Values: density, mean nearest-neighbour distance and formation energy of 9 crystals of space group R3m that contain carbon, obtained from PBEsol calculations run in GPAW. Mean atomic mass comes from the formula, not from the calculations.

| crystal | density (g/cm³) | mean nearest-neighbour distance (Å) | mean atomic mass (u) | formation energy (eV/atom) |
|---|---|---|---|---|
| LaScB6C6 | 4.027 | 1.650 | 23 | -0.03 |
| WSiC2 | 8.494 | 1.928 | 59 | 0.31 |
| Ge3Sn3C2 | 5.920 | 2.004 | 75 | 0.62 |
| Si3C | 2.816 | 2.015 | 24 | 0.27 |
| Ti7VC4 | 4.717 | 2.053 | 36 | -0.67 |
| Ti7TaC4 | 5.960 | 2.091 | 47 | -0.69 |
| Ti7NbC4 | 5.023 | 2.093 | 40 | -0.68 |
| SnGeSiC | 5.209 | 2.097 | 58 | 0.37 |
| In2TeC | 6.337 | 2.357 | 92 | 0.50 |

The mean atomic mass mostly rises with the formation energy: a higher formation energy tends to come with a higher mean atomic mass. LaScB6C6 goes against this: its formation energy is higher than that of Ti7TaC4 (-0.03 eV/atom against -0.69 eV/atom), yet its mean atomic mass is lower (23 u against 47 u). For the 3 crystals that contain titanium, the formation energy averages -0.68 eV/atom. For the others it averages 0.34 eV/atom.